# Tabulated mean nearest-neighbour distance, surface energy and density of states near the Fermi level of films with (001) faces that contain nitrogen

This table collects the mean nearest-neighbour distance, surface energy and density of states near the Fermi level of 13 films with (001) faces that contain nitrogen. Each value was calculated in Quantum ESPRESSO with PBEsol.

| crystal | crystal structure | film | mean nearest-neighbour distance (Å) | surface energy (J/m²) | DOS within 0.2 eV of the Fermi level (states/eV per atom) |
|---|---|---|---|---|---|
| ScN(001) | rock salt | 15.7 Å | 2.198 | 1.347 | 0.017 |
| Zr3CN2(001) | I4/mmm | 13.8 Å | 2.252 | 1.378 | 0.265 |
| TiN(001) | rock salt | 18.9 Å | 2.068 | 1.509 | 0.393 |
| HfN(001) | rock salt | 13.6 Å | 2.200 | 1.692 | 0.279 |
| ZrHfN2(001) | I4_1/amd | 4.5 Å | 2.196 | 1.722 | 0.488 |
| Zr2AlN3(001) | I4/mmm | 6.7 Å | 2.066 | 1.888 | 0.346 |
| Ti3Nb2N5(001) | Immm | 15.2 Å | 2.083 | 2.790 | 0.481 |
| HfTi2V2N5(001) | Immm | 7.5 Å | 1.992 | 2.871 | 0.664 |
| Zr2HfN3(001) | Immm | 4.8 Å | 2.198 | 2.909 | 0.617 |
| HfTi2N3(001) | Immm | 18.3 Å | 2.107 | 2.976 | 0.389 |
| Ti4VCN4(001) | Immm | 22.3 Å | 2.064 | 3.018 | 0.434 |
| Ti4VN5(001) | Immm | 7.4 Å | 2.002 | 3.103 | 0.715 |
| Hf2TiN3(001) | Immm | 4.7 Å | 2.143 | 3.207 | 0.735 |

Crystals with a higher surface energy tend to have a higher density of states near the Fermi level as well. HfTi2N3(001) and ZrHfN2(001) run against this tendency. HfTi2N3(001) has the higher surface energy of the two (2.976 J/m² and 1.722 J/m²), while its density of states near the Fermi level is lower (0.389 states/eV per atom and 0.488 states/eV per atom).